# Computed maximum shift of a host atom and outward shift of the neighbours of point defects in crystals that contain vanadium

Each row is one of 8 point defects in crystals that contain vanadium. The columns give the maximum shift of a host atom and outward shift of the neighbours. These are calculated values, obtained with PET-MAD-S 1.6 in UPET 0.3.1.

| crystal | crystal structure | defect | max. shift of a host atom (Å) | mean outward shift of neighbours (Å) |
|---|---|---|---|---|
| VC | rock salt | C vacancy, cell of 31 atoms | 0.14 | 0.144 |
| V15Ru | Pm-3m | V vacancy (site 1 of 4), cell of 31 atoms | 0.12 | -0.117 |
| TaNb2VC3 | R3m | Nb vacancy (3-fold site), cell of 27 atoms | 0.11 | -0.034 |
| TiVSi2 | Pmmm | Ti-on-V antisite, cell of 32 atoms | 0.09 | 0.052 |
| TaVC2 | P4/mmm | C vacancy (next to 4 Ta and 2 V), cell of 31 atoms | 0.09 | 0.050 |
| TaNbVC3 | P3m1 | V-on-Nb antisite, cell of 24 atoms | 0.09 | -0.056 |
| TiVC2 | R-3m | V vacancy, cell of 27 atoms | 0.07 | 0.019 |
| V2C | CdI2 type | C vacancy, cell of 26 atoms | 0.06 | 0.061 |

The largest outward shift of the neighbours belongs to the C vacancy in VC (0.144 Å). The smallest outward shift of the neighbours belongs to the V vacancy in V15Ru (-0.117 Å). Knowing the maximum shift of a host atom of a crystal here does not help predict its outward shift of the neighbours.